Here we collect 12 crystals that contain germanium. For each, the Young's modulus and median optical transition energy were calculated with PBEsol, using VASP.

| crystal | structure | Young's modulus (GPa) | median optical transition energy (eV) |
|---|---|---|---|
| Sr2SiGeO6 | Pmma | 342 | 10.14 |
| SrGeO3 | cubic perovskite | 309 | 8.77 |
| TiGeO3 | cubic perovskite | 231 | 4.45 |
| GeSnO3 | cubic perovskite | 200 | 4.49 |
| ZnGeO3 | R-3 | 153 | 9.33 |
| Zn4SiGeO8 | I-4 | 109 | 9.67 |
| Zn2GeO4 | I-42d | 102 | 8.82 |
| GeCO4 | I-4 | 95 | 10.67 |
| CdGeP2 | I-42d | 95 | 3.51 |
| ZnCu2GeS4 | I-42m | 94 | 4.26 |
| MgGeP2 | I-42d | 79 | 4.10 |
| SiGeO4 | I-4 | 53 | 11.19 |

Knowing the Young's modulus of a crystal here tells us little about its median optical transition energy. The median optical transition energy ranges from 3.51 eV for CdGeP2 up to 11.19 eV for SiGeO4. GeCO4 and ZnCu2GeS4 have nearly the same Young's modulus (95 GPa and 94 GPa), yet their values of median optical transition energy differ clearly: 10.67 eV against 4.26 eV. The 9 crystals that contain oxygen have a mean median optical transition energy of 8.61 eV, while the others have a mean of 3.96 eV.